This entry recorded the distance to the site's neighbours, substitution energy and change in volume per atom of 8 silver-doped crystals. All values were calculated at the rVV10 level with the unnamed code.

| crystal | crystal structure | defect | mean distance to neighbours (Å) | substitution energy (eV) | change in volume (%) |
|---|---|---|---|---|---|
| GeBi2Te4 | R-3m | Ag-doped, cell of 28 atoms | 3.0873 | 1.2 | -2.946 |
| GeSb2Te4 | R3m | Ag-doped, cell of 28 atoms | 3.0699 | 0.6 | -2.466 |
| ZrS2 | CdI2 type | Ag-doped, cell of 27 atoms | 2.6254 | 6.6 | -1.296 |
| SnS2 | P6_3mc | Ag-doped, cell of 24 atoms | 2.5818 | 2.4 | -1.635 |
| CoH2O2 | C2/m | Ag-doped, cell of 30 atoms | 2.4572 | 1.2 | 3.987 |
| PbO | Pbcm | Ag-doped, cell of 32 atoms | 2.2630 | 3.0 | -0.934 |
| CuSiO3 | Pmma | Ag-doped, cell of 40 atoms | 2.0982 | 1.6 | 1.758 |
| MoO3 | P2_1/m | Ag-doped, cell of 32 atoms | 2.0594 | 12.4 | 1.201 |

Crystals with a larger distance to the site's neighbours tended to have a smaller change in volume per atom. The tendency did not hold for Ag-doped CoH2O2 and Ag-doped MoO3. With a larger distance to the site's neighbours (2.4572 Å against 2.0594 Å), Ag-doped CoH2O2 nevertheless had the larger change in volume per atom of the two (3.987 % against 1.201 %). The largest distance to the site's neighbours was calculated for Ag-doped GeBi2Te4, at 3.0873 Å, and the smallest distance to the site's neighbours for Ag-doped MoO3, at 2.0594 Å. The 4 crystals that contain oxygen had a mean distance to the site's neighbours of 2.2195 Å, the others a mean of 2.8411 Å. All defects were neutral. Their energies referred to atoms exchanged with the pure elements.